Calculated density of states near the Fermi level and maximum atomic spin moment of single layers

Here 10 single layers are set out with their density of states near the Fermi level and maximum atomic spin moment. None of these figures is measured: each was computed with LDA in SIESTA. The crystal structures had been relaxed beforehand with rev-vdW-DF2.

```
crystal,DOS within 0.2 eV of the Fermi level (states/eV per atom),max. spin moment of an atom (μB)
VS2,0.982,0.00
CuCl2,1.054,0.00
Fe2NiSe3,0.656,0.26
Mn2TeSe,0.597,1.54
Fe2PBr,0.709,2.32
CoSnCl6,0.824,2.44
CrPt3Se8,0.497,2.84
CrSbS3,0.480,2.87
MnGe2Te4,0.459,3.15
MnGa2S4,0.354,3.81
```

Looking down the density of states near the Fermi level column, the values run from 0.354 states/eV per atom for MnGa2S4 up to 1.054 states/eV per atom for CuCl2. The maximum atomic spin moment and the density of states near the Fermi level broadly move in opposite directions: the crystals with a larger maximum atomic spin moment are, for the most part, those with a lower density of states near the Fermi level. This does not hold for every pair. Although the maximum atomic spin moment of CoSnCl6 (2.44 μB) is larger than that of Fe2NiSe3 (0.26 μB), the density of states near the Fermi level of CoSnCl6 is higher: 0.824 states/eV per atom against 0.656 states/eV per atom. Of the crystals listed, 3 contain manganese. Their mean density of states near the Fermi level is 0.470 states/eV per atom, against 0.743 states/eV per atom for the others.